The table below gives formation energy, bulk modulus and volume per atom for 6 crystals of four elements, calculated with PBE using GPAW.

```
crystal             formation energy (eV/atom)  bulk modulus (GPa)  volume per atom (Å³)
GaTlAsP (Pmm2)                         -0.0869                  55                 26.07
Ge2SnTeSe2 (P3m1)                      -0.2376                  33                 26.58
CaGa2GeTe (P6_3mc)                     -0.4643                  39                 27.19
LaMgAlAu (F-43m)                       -0.4928                  62                 23.27
CaMgHf2P4 (P4/mmm)                     -0.9682                  99                 19.44
MgZnGeO4 (Imma)                        -1.8886                 165                 10.62
```

The highest formation energy here is that of GaTlAsP, -0.0869 eV/atom, and the lowest is that of MgZnGeO4, -1.8886 eV/atom. The bulk modulus and the formation energy mostly move in opposite directions: a higher bulk modulus usually comes with a lower formation energy. GaTlAsP and Ge2SnTeSe2 go against this tendency. GaTlAsP has the higher bulk modulus of the two (55 GPa against 33 GPa), yet its formation energy (-0.0869 eV/atom) is higher than that of Ge2SnTeSe2 (-0.2376 eV/atom). Averaging the formation energy over the 3 crystals that contain magnesium gives -1.1165 eV/atom. The same average over the other crystals gives -0.2629 eV/atom.